Mean nearest-neighbour distance, isotopically pure lattice thermal conductivity at 300 K and formation energy of crystals that contain aluminium from calculation

The table below gives the mean nearest-neighbour distance, isotopically pure lattice thermal conductivity at 300 K and formation energy for 7 crystals that contain aluminium. All values were obtained from r2SCAN calculations carried out in the unnamed plane-wave code.

```
crystal     structure  mean nearest-neighbour distance (Å)  lattice thermal conductivity at 300 K, single isotopes (W/(m K))  formation energy (eV/atom)
AlIn2SbAs2         Cm                                 2.57                                                              13.9                     -0.3740
Al5InAs6         P3m1                                 2.47                                                              32.5                     -0.5713
AlGa3InP5         R3m                                 2.38                                                              36.8                     -0.5160
Al5Sb3As2        Imm2                                 2.53                                                              39.7                     -0.3905
AlGa4P5           R3m                                 2.36                                                              60.7                     -0.5691
Al2GaInN4        P3m1                                 1.93                                                              91.4                     -0.9165
AlN               R3m                                 1.89                                                             225.8                     -1.6183
```

Among the crystals considered, AlIn2SbAs2 has the largest mean nearest-neighbour distance (2.57 Å), whereas AlN has the smallest mean nearest-neighbour distance (1.89 Å). In general, the isotopically pure lattice thermal conductivity at 300 K decreases as the mean nearest-neighbour distance increases, so that a larger mean nearest-neighbour distance mostly goes with a lower isotopically pure lattice thermal conductivity at 300 K. For Al5Sb3As2 and Al5InAs6 the trend is reversed: Al5Sb3As2 has the larger mean nearest-neighbour distance of the two (2.53 Å against 2.47 Å), while its isotopically pure lattice thermal conductivity at 300 K is higher (39.7 W/(m K) against 32.5 W/(m K)).